# Crystals of space group P-6m2: densities of states near the Fermi level

Listed below are 6 crystals of space group P-6m2 together with their densities of states near the Fermi level. The values come from rVV10 calculations performed in VASP 6.6.1. The crystal structures used here had previously been relaxed with PBE. The mean atomic mass requires no calculation beyond the chemical formula of each crystal.

<table>
<tr><th>crystal</th><th>mean atomic mass (u)</th><th>DOS within 0.2 eV of the Fermi level (states/eV per atom)</th></tr>
<tr><td>HfRuN2</td><td>76.89</td><td>0.71</td></tr>
<tr><td>HfTaN2</td><td>96.86</td><td>0.33</td></tr>
<tr><td>In2NiCu2Ag</td><td>87.22</td><td>0.33</td></tr>
<tr><td>HfVN2</td><td>64.36</td><td>0.47</td></tr>
<tr><td>HfTiN2</td><td>63.59</td><td>0.28</td></tr>
<tr><td>ZrHfN2</td><td>74.43</td><td>0.27</td></tr>
</table>

The density of states near the Fermi level is highest for HfRuN2 and lowest for ZrHfN2, with values of 0.71 states/eV per atom and 0.27 states/eV per atom respectively. The mean atomic mass and the density of states near the Fermi level appear to be unrelated for the crystals considered here. Although their mean atomic masses are almost equal, at 64.36 u and 63.59 u, HfVN2 and HfTiN2 differ markedly in density of states near the Fermi level: 0.47 states/eV per atom against 0.28 states/eV per atom.